Distance to the site's neighbours and change in volume per atom of point defects in crystals that contain indium

We use VASP with r2SCAN to calculate the distance to the site's neighbours and change in volume per atom of 18 point defects in crystals that contain indium. The table shows the results.

```
crystal     crystal structure                                                                defect  mean distance to neighbours (Å)  change in volume (%)
InAlN2                   P3m1                                            Zn-doped, cell of 32 atoms                           2.0212                  -2.2
Al2InPN2                 P3m1                                                               12.5% C                           2.0724                  -0.1
AlGa4In3N8                 Pm                                                               12.5% C                           2.0844                   1.4
InB2As2P                 P3m1                                             C-doped, cell of 24 atoms                           2.1622                  -0.1
Al5InN6                  P3m1                                            Si-doped, cell of 48 atoms                           2.2410                   3.8
GaIn2N3                  P3m1                                                                25% Pb                           2.2803                   3.8
In4PN3                   Pmm2                                                              6.25% Hg                           2.3562                   0.7
Ga4InP5                   R3m                                                                25% Zn                           2.3735                  -0.6
Sc3InN                  Pm-3m                                             P-doped, cell of 40 atoms                           2.4126                   3.7
InAs              zinc blende                                            Zn-doped, cell of 32 atoms                           2.4786                  -1.6
AlGa2In2P5                 Cm                                            Mg-doped, cell of 30 atoms                           2.5006                  -0.5
In6SbAs5                 P3m1                                            Ge-doped, cell of 36 atoms                           2.6127                  -0.3
Al4InSb5                  R3m                                            Sn-doped, cell of 30 atoms                           2.6831                  -0.1
GaInSb2                   R3m  Cd-doped, −1.5% biaxial strain in the (0001) plane, cell of 28 atoms                           2.7817                   0.7
AlInCu                   Ima2                                                              12.5% Zn                           2.7887                  -0.1
Ga3In2Sb5                 R3m                                            Pb-doped, cell of 30 atoms                           2.9169                   1.3
Ti2In5                 P4/mbm                                                                25% Zr                           3.0897                   2.6
InI                      Cmcm                                            Cd-doped, cell of 28 atoms                           3.2950                  -2.4
```

In this table, the distance to the site's neighbours and the change in volume per atom show no clear relation. Cd-doped InI has the largest distance to the site's neighbours in the table (3.2950 Å), and Zn-doped InAlN2 has the smallest distance to the site's neighbours (2.0212 Å). With a distance to the site's neighbours of 2.3735 Å for Ga4InP5 with 25% Zn and 2.4126 Å for P-doped Sc3InN, the two crystals are almost equal in this respect, yet the change in volume per atom is -0.6 % for Ga4InP5 with 25% Zn and 3.7 % for P-doped Sc3InN. The mean distance to the site's neighbours is 2.2097 Å for the 7 crystals that contain nitrogen, compared with 2.6984 Å for the rest of the table.